### Computed values of outward shift of the neighbours, maximum gap near the Fermi level and maximum shift of a host atom, point defects in crystals that contain bismuth

For 14 point defects in crystals that contain bismuth, we calculated the outward shift of the neighbours, maximum gap near the Fermi level and maximum shift of a host atom with PBE+D3(BJ), using VASP. The results are collected in the following table.

| crystal | crystal structure | defect | mean outward shift of neighbours (Å) | max. gap near the Fermi level (eV) | max. shift of a host atom (Å) |
|---|---|---|---|---|---|
| BiSb3Te5Se | R3m | Te vacancy (site 4 of 5), cell of 29 atoms | −0.2 | 0.21 | 0.26 |
| BiSbSe2 | P3m1 | Se vacancy (site 4 of 6), cell of 35 atoms | −0.2 | 0.24 | 0.22 |
| Bi3SbTe4Se2 | R3m | Se vacancy (site 1 of 2), cell of 29 atoms | −0.1 | 0.26 | 0.15 |
| Bi2Sb2Te3Se3 | R3m | Se vacancy (site 2 of 3), cell of 29 atoms | −0.1 | 0.27 | 0.32 |
| BiSbTeSe2 | R3m | Te-on-Bi antisite, cell of 35 atoms | −0.1 | 0.30 | 0.11 |
| BiSbTe3 | Pmc2_1 | Te-on-Bi antisite (site 1 of 2), cell of 40 atoms | 0.0 | 0.30 | 0.13 |
| PbBi4Te7 | P-3m1 | Pb-on-Bi antisite (site 1 of 2), cell of 36 atoms | 0.0 | 0.33 | 0.05 |
| Bi2Te2Se | R3m | Te-on-Se antisite, cell of 35 atoms | 0.1 | 0.34 | 0.08 |
| Bi2Sb2Te3S3 | R3m | Te-on-Sb antisite (site 1 of 2), cell of 30 atoms | 0.0 | 0.35 | 0.20 |
| BiI | C2/m | I-on-Bi antisite (3-fold site), cell of 24 atoms | 0.1 | 0.39 | 0.66 |
| BiSbTe2S | Cm | Te vacancy (site 1 of 4), cell of 29 atoms | −0.2 | 0.43 | 0.51 |
| Bi2Te3 | R-3m | Bi vacancy, +1% biaxial strain in the (0001) plane, cell of 34 atoms | 0.0 | 0.49 | 0.14 |
| BiSCl | Pnma | Cl vacancy, cell of 23 atoms | −0.1 | 1.29 | 0.10 |
| BiSBr | Pnma | S vacancy, cell of 23 atoms | −0.2 | 1.45 | 0.50 |

There is no clear connection between the outward shift of the neighbours and the maximum gap near the Fermi level of these crystals. Looking at the maximum gap near the Fermi level column, the values range from 0.21 eV for the Te vacancy in BiSb3Te5Se up to 1.45 eV for the S vacancy in BiSBr. Among the entries, 4 crystals contain sulfur. Their maximum gap near the Fermi level averages 0.88 eV, and that of the other crystals 0.31 eV.